### Films that contain arsenic: ionisation energy and electron affinity

Below are 7 films that contain arsenic. For each one the table gives the ionisation energy and electron affinity, as calculated with r2SCAN+D4 in VASP. The geometries come from an earlier relaxation with r2SCAN.

| crystal | crystal structure | film | ionisation energy (eV) | electron affinity (eV) |
|---|---|---|---|---|
| SbAs(11-20) | R3m | 14.2 Å | 4.75 | 4.6 |
| InAs(001) | Pa-3 | 11.1 Å | 5.00 | 4.4 |
| Ga2AsN(11-20) | P3m1 | 7.1 Å | 5.18 | 4.3 |
| AlGa2As3(010) | Imm2 | 12.1 Å | 5.36 | 4.1 |
| Ga3Sb2As(100) | I-4m2 | 4.2 Å | 5.01 | 4.0 |
| GaAs(11-20) | wurtzite | 10.2 Å | 5.35 | 3.8 |
| Al5As3P2(100) | I-4m2 | 4.0 Å | 5.91 | 3.5 |

A higher ionisation energy mostly comes with a smaller electron affinity in this table, though not in every case. Exceptions exist. Take Ga2AsN(11-20): its ionisation energy, 5.18 eV, is higher than that of Ga3Sb2As(100), 5.01 eV. Yet its electron affinity, 4.3 eV, is larger than that of Ga3Sb2As(100), 4.0 eV. Of all entries, Al5As3P2(100) has the highest ionisation energy at 5.91 eV, and SbAs(11-20) has the lowest ionisation energy at 4.75 eV.